Runs with RPBE in VASP 6.6.1 give the band gap and volume per atom of 16 crystals that contain scandium shown below. Unlike the other values, the mean atomic mass follows directly from the formula. Measured band gaps are usually larger than those calculated with RPBE.

```
crystal	structure	band gap (eV)	mean atomic mass (u)	volume per atom (Å³)
ScInN2	Pmmn	1.55	46.9	12.6
YScN2	P4/mmm	0.15	40.5	13.5
ScAlN2	P4/nmm	0.36	25.0	10.4
ScTiN2	Pmmn	0.00	30.2	10.7
ScAl2GaO6	I-42m	2.10	26.5	9.9
YScAl2O6	I-42m	3.05	28.4	10.2
Sc5GaN6	P2/m	0.42	31.5	11.5
YScAl2N4	R3m	0.44	30.5	11.0
ScAlN2	P4/mmm	0.81	25.0	10.4
ScAl3N4	Pm-3m	2.17	22.7	9.6
ScZnTlC2	P-4m2	0.00	67.7	18.4
Sc2SO2	I4/mmm	1.76	30.8	14.8
LuScAl2O6	I-42m	3.13	37.0	10.0
ScBi	rock salt	0.00	127.0	28.4
ScInN2	R-3m	1.79	46.9	12.6
ScNi5	P6/mmm	0.00	56.4	13.3
```

The 4 crystals that contain oxygen have a mean band gap of 2.51 eV, the rest 0.64 eV. Sorting by band gap roughly reverses the order by volume per atom: the larger the band gap, the smaller the volume per atom, on the whole. Compare Sc2SO2 with ScTiN2: the band gap of Sc2SO2 is larger at 1.76 eV (against 0.00 eV), but its volume per atom of 14.8 Å³ is larger than the 10.7 Å³ of ScTiN2. Compare also ScInN2 (R-3m) with ScAlN2 (P4/nmm): the larger band gap belongs to ScInN2 (R-3m) at 1.79 eV, against 0.36 eV for ScAlN2 (P4/nmm), yet ScInN2 (R-3m) has the larger volume per atom, 12.6 Å³ against 10.4 Å³.